Below are the maximum gap near the Fermi level and substitution energy of 17 point defects in crystals that contain nitrogen, each calculated with PBE using Quantum ESPRESSO.

\begin{tabular}{lrrrr}
\hline
crystal & crystal structure & defect & max. gap near the Fermi level (eV) & substitution energy (eV) \\
\hline
MgSiN2 & R-3m & Au-doped, cell of 28 atoms & 2.354 & 6.65 \\
GaAlN2 & C222 & Pb-doped, −0.5\% biaxial strain in the (110) plane, cell of 32 atoms & 1.509 & 6.31 \\
Al5GaN6 & P31m & C-doped, cell of 36 atoms & 2.829 & 4.40 \\
Ca2HN & P-3m1 & Si-doped, cell of 36 atoms & 0.630 & 4.38 \\
AlN & wurtzite & P-doped, cell of 36 atoms & 3.052 & 3.93 \\
Zr3Sn3N8 & R-3m & C-doped, cell of 28 atoms & 1.304 & 3.18 \\
Sc2GaN3 & P-3m1 & Cd-doped, cell of 24 atoms & 0.821 & 2.73 \\
Y2ScInN4 & I-4m2 & Hg-doped, cell of 32 atoms & 0.367 & 2.55 \\
YScInN3 & I4mm & Al-doped, cell of 30 atoms & 1.093 & 2.30 \\
B4P3N & P-43m & Se-doped, cell of 32 atoms & 0.723 & 2.30 \\
Sc2Al2InN5 & R-3m & Ga-doped, cell of 40 atoms & 0.919 & 2.17 \\
ScAlN2 & C2/m & Si-doped, cell of 24 atoms & 1.166 & 1.90 \\
Cu3Ag3N2 & P-4m2 & Cd-doped, cell of 32 atoms & 0.230 & 0.40 \\
Al2GaN3 & R3 & B-doped, cell of 48 atoms & 3.279 & 0.20 \\
Y3SiBrN4 & P-43m & Sc-doped, cell of 36 atoms & 1.821 & 0.19 \\
Mg2SiGeN4 & Pc & O-doped, cell of 32 atoms & 2.649 & -0.52 \\
Ga3AlN4 & P3m1 & O-doped, cell of 32 atoms & 1.834 & -0.70 \\
\hline
\end{tabular}

The maximum gap near the Fermi level does not follow the substitution energy in any clear way here.

I treat the defects as neutral, with energies for exchange of atoms with the pure elements.